# Crystals of space group P3m1: density, minimum direct gap and mean nearest-neighbour distance

The following 11 crystals of space group P3m1 are listed with their density, minimum direct gap and mean nearest-neighbour distance, as calculated with PBE+D3 in the program CP2K. The mean atomic mass in the table is not a result of the calculations but follows directly from the chemical formula.

| crystal | density (g/cm³) | minimum direct gap (eV) | mean atomic mass (u) | mean nearest-neighbour distance (Å) |
|---|---|---|---|---|
| CaAlSiH | 2.337 | 1.3 | 24.04 | 2.08 |
| Al4SbAs3 | 3.807 | 0.6 | 56.81 | 2.50 |
| Al2GaAs3 | 4.130 | 1.0 | 58.08 | 2.47 |
| Ga6AsP5 | 4.255 | 1.1 | 54.01 | 2.38 |
| Ga2InP3 | 4.294 | 0.8 | 57.86 | 2.40 |
| CaGaGeH | 4.340 | 0.8 | 45.86 | 2.09 |
| MgZn2O3 | 4.559 | 1.1 | 33.84 | 2.00 |
| Ga2TeSe | 5.079 | 0.4 | 86.50 | 2.52 |
| GaInSe2 | 5.125 | 0.3 | 85.62 | 2.58 |
| HgPbTe2 | 6.723 | 0.5 | 165.75 | 2.92 |
| Sn2PbC3 | 7.788 | 0.8 | 80.11 | 2.21 |

Crystals with a higher mean atomic mass tend to have a higher density as well. The trend does not hold everywhere. Compared with MgZn2O3, Al2GaAs3 has a higher mean atomic mass (58.08 u against 33.84 u), but its density is lower (4.130 g/cm³ against 4.559 g/cm³). Density equals the mean atomic mass divided by the volume per atom. For Al2GaAs3 the volume per atom is 23.3 Å³, against 12.3 Å³ for MgZn2O3, and this explains why Al2GaAs3 is the less dense crystal despite its heavier atoms. A mean density of 3.425 g/cm³ is found for the 3 crystals that contain aluminium, against 5.270 g/cm³ for all other entries.